## Computed values of formation energy and mean nearest-neighbour distance for crystals of space group P4/mmm that contain selenium

I used VASP 6.6.1 with PBEsol to calculate the formation energy and mean nearest-neighbour distance for 16 crystals of space group P4/mmm that contain selenium. The table gives the values I obtained.

| crystal | formation energy (eV/atom) | mean nearest-neighbour distance (Å) |
|---|---|---|
| Mg3CdTe3Se | −0.736 | 2.92 |
| SrSn2PbSe6 | −0.380 | 2.82 |
| Pt2TeSe | −0.078 | 2.67 |
| CaSn2PbSe6 | −0.281 | 2.82 |
| Sn2Pb2TeSe3 | −0.413 | 3.06 |
| Pb2TeSe | −0.423 | 3.14 |
| Sn4Se3S | −0.446 | 2.92 |
| CuGeTeSe | −0.062 | 2.70 |
| BiSe3 | 0.169 | 2.74 |
| ZrWSe4 | −0.373 | 2.70 |
| Cd2Sn2TeSe3 | −0.392 | 2.93 |
| W3MoSe12 | 0.230 | 2.44 |
| Mg2CdSnSe4 | −0.812 | 2.77 |
| Pb4Te2SeS | −0.398 | 3.12 |
| TlCu4Se3 | −0.170 | 2.54 |
| BaSn2PbSe6 | −0.467 | 2.83 |

There is a rough trend in the table. The crystals with a larger mean nearest-neighbour distance usually have a lower formation energy. An example that breaks the pattern is Cd2Sn2TeSe3 compared with Mg2CdSnSe4. Its mean nearest-neighbour distance (2.93 Å) is larger than that of Mg2CdSnSe4 (2.77 Å), and still its formation energy (−0.392 eV/atom) is higher than the −0.812 eV/atom of Mg2CdSnSe4. The comparison of Pb4Te2SeS with BaSn2PbSe6 breaks the tendency too: Pb4Te2SeS has a larger mean nearest-neighbour distance, 3.12 Å rather than 2.83 Å, but a formation energy that is higher, −0.398 eV/atom rather than −0.467 eV/atom. At the top of the range for mean nearest-neighbour distance is Pb2TeSe with 3.14 Å, and at the bottom is W3MoSe12 with 2.44 Å.